All values in the table below are results of calculations with PBE in SIESTA 5.4.2. They give the electron affinity and minimum direct gap of 8 films with (110) faces that contain germanium. Structural relaxation preceded the calculations and was carried out with PBEsol.

| crystal | crystal structure | film | electron affinity (eV) | minimum direct gap (eV) |
|---|---|---|---|---|
| HfGeTe4(110) | Cmc2_1 | 11.5 Å | 4.1 | 0.63 |
| Ge(110) | Ia-3 | 7.4 Å, H-capped | 3.8 | 0.64 |
| GeO2(110) | C222_1 | 13.2 Å | 6.2 | 0.69 |
| CdGeAs2(110) | I-42d | 4.2 Å | 4.2 | 1.03 |
| GeSn(110) | zinc blende | 6.5 Å, H-capped | 3.4 | 1.32 |
| SiGe(110) | zinc blende | 5.9 Å, H-capped | 3.0 | 1.62 |
| Si3Ge2(110) | C2/m | 7.7 Å, H-capped | 3.3 | 1.71 |
| SiGeO4(110) | I4_1md | 6.5 Å | 5.5 | 2.87 |

For the crystals in the table, the electron affinity does not follow the minimum direct gap in any evident way. With respect to the minimum direct gap, the extremes are SiGeO4(110) at 2.87 eV and HfGeTe4(110) at 0.63 eV. Averaged over the 3 crystals that contain silicon, the minimum direct gap is 2.07 eV, compared with 0.86 eV for the others.